The product of resistivity and mean free path, elastic constant C13, shear modulus and elastic constant C33 of 9 crystals that contain carbon were calculated with PBEsol in GPAW, and the results are collected in the following table.

| crystal | structure | resistivity × mean free path (×10⁻¹⁶ Ω m²) | C13 (GPa) | shear modulus (GPa) | C33 (GPa) |
|---|---|---|---|---|---|
| ZrTaC2 | P4/mmm | 9.87 | 110.96 | 210 | 668.6 |
| TiTaC | R3m | 10.10 | 120.50 | 46 | 312.8 |
| HfTiC2 | P4/mmm | 25.21 | 107.53 | 186 | 554.8 |
| ZrAlC2 | R-3m | 7.81 | 129.20 | 87 | 313.4 |
| MoSiC2 | R3m | 19.06 | 121.72 | 97 | 431.9 |
| Ta2C | CdI2 type | 22.71 | 149.63 | 150 | 523.9 |
| ZrHfCN | P4/mmm | 11.27 | 103.94 | 196 | 594.8 |
| TaW2C3 | P-6m2 | 13.77 | 172.42 | 238 | 910.5 |
| HfTiCN | P4/mmm | 10.25 | 107.14 | 201 | 570.3 |

No crystal in the table exceeds the product of resistivity and mean free path of HfTiC2 (25.21 ×10⁻¹⁶ Ω m²), and none falls below that of ZrAlC2 (7.81 ×10⁻¹⁶ Ω m²). No clear relation between elastic constant C33 and product of resistivity and mean free path is apparent in this table. The mean product of resistivity and mean free path is 9.65 ×10⁻¹⁶ Ω m² for the 3 crystals that contain zirconium and 16.85 ×10⁻¹⁶ Ω m² for all other crystals in the table.